Calculations with PBE+D3(BJ) in VASP 6.6.1 gave the density and mean nearest-neighbour distance of 10 crystals of space group P-6m2, which are collected in the table below. The mean atomic mass given in the table was not a result of the calculations but followed from the chemical formula.

```
crystal       density (g/cm³)  mean atomic mass (u)  mean nearest-neighbour distance (Å)
TaPtW2Se8                9.31                 114.6                                 2.56
HfWS4                    7.07                  81.8                                 2.48
CuHgS2                   6.43                  82.1                                 2.33
NbW2MoS8                 6.38                  67.8                                 2.42
VSbAs2F2                 6.02                  60.1                                 2.51
GaInTeS                  5.10                  86.1                                 2.62
CdSiN2                   4.86                  42.1                                 1.96
CuSiN2                   4.65                  29.9                                 1.78
Al4B4Sb3AsN4             3.95                  40.5                                 1.95
SiC3                     2.16                  16.0                                 1.63
```

No crystal in the table exceeded GaInTeS in mean nearest-neighbour distance (2.62 Å), and none fell below SiC3 (1.63 Å). On the whole, where the mean nearest-neighbour distance was larger, the mean atomic mass was higher too. This tendency did not hold for VSbAs2F2 and CuHgS2. Although VSbAs2F2 had the larger mean nearest-neighbour distance (2.51 Å against 2.33 Å), its mean atomic mass of 60.1 u was lower than the 82.1 u of CuHgS2.

Calculations of this type could not tell whether each of the crystals was possible to make, and a number of them existed only on paper.